## Sheets that contain antimony: mean nearest-neighbour distance and band gap

Below are 19 sheets that contain antimony. Their mean nearest-neighbour distance and band gap come from calculations with LDA in CP2K.

```
crystal                      form  mean nearest-neighbour distance (Å)  band gap (eV)
GeSb2Te2Se2              2 layers                                2.853           0.00
ScSnSbS4             single layer                                2.637           0.90
GaInSb2Te6           single layer                                2.852           0.00
SbP2                 single layer                                2.371           0.00
Sb4Te3Se3                3 layers                                2.903           0.15
Sb2TeSeS             single layer                                2.805           0.92
GeSb2S4       parallel, S over Sb                                2.626           0.00
BiSbS3                   3 layers                                2.725           0.32
InSbTe2Se                2 layers                                2.892           0.21
Ge3Sb2O9             single layer                                1.757           4.23
BiSbTe2S                 2 layers                                2.919           0.36
BiSbTeSe2    parallel, Se over Te                                2.887           0.52
ScSnSbTe4            single layer                                2.953           0.53
InGeSbTe4                2 layers                                2.924           0.00
ScSnSbSe4            single layer                                2.755           0.82
Ni2SbTe2             single layer                                2.548           0.00
B2SbN                single layer                                1.638           0.24
MnBiSbTe4                2 layers                                2.927           0.35
InBiSb2Te6           single layer                                2.973           0.31
```

For these crystals, the mean nearest-neighbour distance does not follow the band gap in any clear way.